For 14 crystals of space group P-4m2, the densities given below were calculated at the PBEsol+D3 level using GPAW 26.7.0. Unlike the other columns, the mean atomic mass is determined by the formula alone.

```
crystal     mean atomic mass (u)  density (g/cm³)
B2PN                       16.65             3.24
MgCdS2                     50.21             3.63
GaAl3N4                    25.84             3.99
SiGeC6                     21.60             4.37
Li2Mg2BiAs                 57.73             4.39
GaInP2                     61.62             4.55
Ga2AsP                     61.34             4.75
AlInAs2                    72.91             4.86
Ga2PN                      46.11             4.90
GaBN2                      27.14             5.30
ZnCdSe2                    83.93             5.74
In2BiSb                   140.09             6.62
In2BiAs                   128.39             6.69
Hg2TeS                    140.21             8.07
```

The highest density in the table belongs to Hg2TeS (8.07 g/cm³). The lowest belongs to B2PN (3.24 g/cm³). A higher density is, for the most part, accompanied by a higher mean atomic mass. The tendency does not hold for GaBN2 compared with GaInP2. Although the density of GaBN2 is higher, 5.30 g/cm³ as opposed to 4.55 g/cm³, its mean atomic mass of 27.14 u is lower than the 61.62 u of GaInP2. The lower density of GaInP2 relative to GaBN2 arises despite its heavier atoms. The explanation lies wholly in the space each atom occupies: 22.493 Å³ for GaInP2 and 8.498 Å³ for GaBN2.